# Results for crystals that contain germanium: effective hole mass and band gap

Below are 10 crystals that contain germanium with their effective hole mass and band gap, as calculated in GPAW with PBE. The crystal structures had been relaxed with r2SCAN before these calculations. Keep in mind that the mean atomic mass is worked out from the formula alone.

```
crystal    structure  mean atomic mass (u)  hole mass (mₑ)  band gap (eV)
GeTe             R3m                 100.1           0.231            0.5
SiGe        wurtzite                  50.4           0.172            0.5
Hf2SiGeO8       Cmm2                  48.8           2.111            2.9
SiGeSnN4      P2_1/m                  39.4           1.599            1.8
Si3Ge           P3m1                  39.2           0.206            0.5
ZrTiGe2O6       I4mm                  38.0           0.683            1.6
MgZnGe2O4         Cm                  37.4           0.804            1.2
ZnGeO3           R3c                  37.2           2.440            1.8
MgGeO2          R-3m                  32.2           0.502            0.9
ZrSi2GeO8       C2/m                  29.0           1.534            3.0
```

There is a rough trend that the band gap is larger where the effective hole mass is larger. ZnGeO3 and ZrSi2GeO8 do not follow this. The effective hole mass of ZnGeO3 is larger (2.440 mₑ versus 1.534 mₑ), but its band gap of 1.8 eV is smaller than the 3.0 eV of ZrSi2GeO8. The largest effective hole mass in the table belongs to ZnGeO3 (2.440 mₑ), the smallest effective hole mass to SiGe (0.172 mₑ).